**Calculated surface energy and mean nearest-neighbour distance for films with (001) faces**

For 18 films with (001) faces, the surface energy and mean nearest-neighbour distance were calculated with r2SCAN using VASP 6.6.1, and the results are collected below.

| crystal | crystal structure | film | surface energy (J/m²) | mean nearest-neighbour distance (Å) |
|---|---|---|---|---|
| Yb(001) | fcc | 5.4 Å | 0.511 | 3.73 |
| In(001) | I4/mmm | 20.2 Å | 0.394 | 3.30 |
| Zr(001) | fcc | 8.9 Å | 1.511 | 3.09 |
| SnTe(001) | rock salt | 12.6 Å | 0.175 | 2.96 |
| Al(001) | fcc | 8.0 Å | 1.088 | 2.82 |
| Pt(001) | fcc | 9.8 Å | 2.055 | 2.76 |
| IrW(001) | Pmma | 19.2 Å | 2.646 | 2.72 |
| Mo(001) | bcc | 9.4 Å | 3.436 | 2.64 |
| TiCu(001) | P4/nmm | 11.7 Å | 2.705 | 2.57 |
| CuAg(001) | C2/m | 8.6 Å | 1.185 | 2.57 |
| BeAu(001) | P2_13 | 11.6 Å | 1.145 | 2.40 |
| YN(001) | rock salt | 9.7 Å | 1.137 | 2.35 |
| ZrN(001) | rock salt | 15.9 Å | 1.574 | 2.26 |
| AgO(001) | P2_1/c | 8.1 Å | 0.895 | 2.06 |
| ZrO2(001) | P2_1/c | 10.3 Å | 1.562 | 2.02 |
| AlN(001) | rock salt | 4.0 Å | 1.537 | 2.02 |
| SbO2(001) | C2/c | 9.1 Å | 1.771 | 2.00 |
| NaMoF6(001) | Fm-3m | 8.3 Å | 0.013 | 1.93 |

Sorting the crystals by mean nearest-neighbour distance does not bring any clear order into the surface energy.